The following table holds the formation energy and mean nearest-neighbour distance of 7 crystals of four elements. Each value was obtained from a PBEsol calculation in VASP 6.6.1.

| crystal | formation energy (eV/atom) | mean nearest-neighbour distance (Å) |
|---|---|---|
| SrTi2PbO6 (P-6m2) | -2.5774 | 2.116 |
| CaSn2PbO6 (Fm-3m) | -1.8218 | 2.193 |
| ZnCd4Se3S2 (Imm2) | -0.6037 | 2.482 |
| CoPdSO (R3m) | -0.5915 | 2.016 |
| MgHgAsBr (R3m) | -0.4235 | 2.563 |
| CaZrCd4Sb4 (P2/m) | -0.2243 | 2.919 |
| CaZn5CdNi5 (P3m1) | -0.1176 | 2.513 |

At -0.1176 eV/atom, the formation energy of CaZn5CdNi5 is the highest in the table. At the other end stands SrTi2PbO6, with -2.5774 eV/atom. The mean nearest-neighbour distance broadly follows the formation energy.

The tendency does not hold for CoPdSO and CaSn2PbO6. Although the formation energy is higher for CoPdSO, at -0.5915 eV/atom compared with -1.8218 eV/atom, its mean nearest-neighbour distance of 2.016 Å is smaller than the 2.193 Å of CaSn2PbO6. A mean formation energy of -1.6636 eV/atom holds for the 3 crystals that contain oxygen. The rest have a mean of -0.3423 eV/atom.